This table records the c-axis lattice thermal conductivity at 300 K, volume per atom and density obtained for 12 crystals of space group P6_3/mmc. All values were calculated with PET-OMat-S in UPET 0.3.1.

```
crystal  c-axis lattice thermal conductivity at 300 K (W/(m K))  volume per atom (Å³)  density (g/cm³)
CuScO2                                                     26.4                13.061              4.5
GaInO3                                                     14.2                12.014              6.4
InTlS2                                                      0.8                24.786              6.4
AlAuO2                                                     31.3                11.437              9.3
LiNbS2                                                      2.6                16.045              4.2
YCuO2                                                      22.8                15.559              4.9
InCuO2                                                     24.7                14.240              6.1
KZnAs                                                       1.3                27.422              3.6
NaS                                                         0.9                22.605              2.0
GaCuO2                                                     21.8                11.384              6.0
AlAgO2                                                     31.3                11.359              6.1
AlCuO2                                                     47.9                10.199              5.0
```

As a tendency, the volume per atom was smaller for crystals with a higher c-axis lattice thermal conductivity at 300 K. One exception was CuScO2: its c-axis lattice thermal conductivity at 300 K was higher than that of GaCuO2 (26.4 W/(m K) against 21.8 W/(m K)), yet its volume per atom was larger (13.061 Å³ against 11.384 Å³). Another exception was found for YCuO2 and GaInO3. The c-axis lattice thermal conductivity at 300 K of YCuO2, 22.8 W/(m K), was higher than that of GaInO3, 14.2 W/(m K), but the volume per atom of YCuO2, 15.559 Å³, was larger than that of GaInO3, 12.014 Å³.